### Computed density of states near the Fermi level and distance to the site's neighbours of selected point defects in crystals that contain copper

This table gives calculated values of the density of states near the Fermi level and distance to the site's neighbours for 16 point defects in crystals that contain copper. All calculations were carried out with PBE in VASP.

| crystal | crystal structure | defect | DOS within 0.4 eV of the Fermi level (states/eV per atom) | mean distance to neighbours (Å) |
|---|---|---|---|---|
| CaCuO2 | P4/mmm | Y-doped, cell of 32 atoms | 0.173 | 2.4302 |
| Co3Cu | P-6m2 | 16.7% Ni | 1.025 | 2.4844 |
| ZrCuSi2 | P4/nmm | As-doped, −1% biaxial strain in the (001) plane, cell of 32 atoms | 0.301 | 2.4948 |
| CuTe2 | Pa-3 | Co-doped, cell of 24 atoms | 0.575 | 2.5904 |
| Al4CuRh | I422 | Pt-doped, cell of 24 atoms | 0.413 | 2.6056 |
| Cu | P6_3/mmc | 25% Zn | 0.286 | 2.6274 |
| AlNiCu | P3m1 | Zn-doped, cell of 27 atoms | 0.554 | 2.6402 |
| SrCaCu2Sb2 | P-3m1 | Pt-doped, cell of 24 atoms | 0.126 | 2.6630 |
| Cu3Pt | Cu3Au type | 25% Pb | 0.271 | 2.7461 |
| Al3Cu2 | R-3m | 12.5% Au | 0.323 | 2.7662 |
| Cu5AgSn2 | Pmm2 | 25% Ga | 0.271 | 2.7709 |
| Al5Cu3 | Pm | 16.7% Ag | 0.331 | 2.7788 |
| CuAuSnBi | P3m1 | Ga-doped, cell of 36 atoms | 0.387 | 2.7821 |
| TiAl4Cu | I-4m2 | Pt-doped, cell of 24 atoms | 0.427 | 2.7931 |
| CuAu2Sn3 | P-3m1 | 16.7% Sb | 0.390 | 2.8465 |
| CuAu7 | Fm-3m | 14.3% Ni | 0.489 | 2.8495 |

The density of states near the Fermi level and the distance to the site's neighbours do not appear to be related in any clear way for these crystals. Co3Cu with 16.7% Ni has the highest density of states near the Fermi level in the table, at 1.025 states/eV per atom, whereas the lowest density of states near the Fermi level belongs to Pt-doped SrCaCu2Sb2, at 0.126 states/eV per atom.